**Table of density, density of states near the Fermi level and volume per atom for crystals of four elements**

The table lists the density, density of states near the Fermi level and volume per atom of 13 crystals of four elements, calculated with SG4 in VASP. Mean atomic masses come from the chemical formulas, not from the calculations.

| crystal | structure | density (g/cm³) | mean atomic mass (u) | DOS within 0.2 eV of the Fermi level (states/eV per atom) | volume per atom (Å³) |
|---|---|---|---|---|---|
| In3AgSe2N2 | P-4m2 | 6.4 | 79.79 | 0.17 | 20.5 |
| Al2InAgTe4 | I-4 | 5.7 | 98.38 | 0.09 | 28.5 |
| Al3CoNiCu | Amm2 | 5.9 | 43.69 | 0.49 | 12.3 |
| ZrHf3Si3Ge | Pm | 9.5 | 97.95 | 0.27 | 17.0 |
| TaV2MoGe2 | P4mm | 9.9 | 87.34 | 0.75 | 14.6 |
| Al3NiCuPt | Amm2 | 8.3 | 66.38 | 0.33 | 13.3 |
| HfTaV2Ge2 | P4mm | 10.8 | 101.10 | 0.40 | 15.5 |
| ZrTa3Si3Ge | Pm | 10.4 | 98.87 | 0.52 | 15.8 |
| ZrTaV2Ge2 | P4mm | 9.2 | 86.55 | 0.43 | 15.7 |
| ZrTi3Si3Ge | Pm | 5.2 | 48.96 | 0.37 | 15.5 |
| Al3NiCuRh | Amm2 | 6.5 | 51.02 | 0.36 | 13.0 |
| Al3NiCuRu | Amm2 | 6.5 | 50.71 | 0.53 | 13.0 |
| TiTaV2Ge2 | P4mm | 8.9 | 79.33 | 0.45 | 14.8 |

As a rule, the volume per atom is larger where the mean atomic mass is higher, with some exceptions. HfTaV2Ge2 has a higher mean atomic mass than In3AgSe2N2 (101.10 u against 79.79 u). Its volume per atom, at 15.5 Å³, is nevertheless smaller than the 20.5 Å³ of In3AgSe2N2. Of the crystals listed, Al2InAgTe4 has the largest volume per atom, at 28.5 Å³, and Al3CoNiCu the smallest, at 12.3 Å³.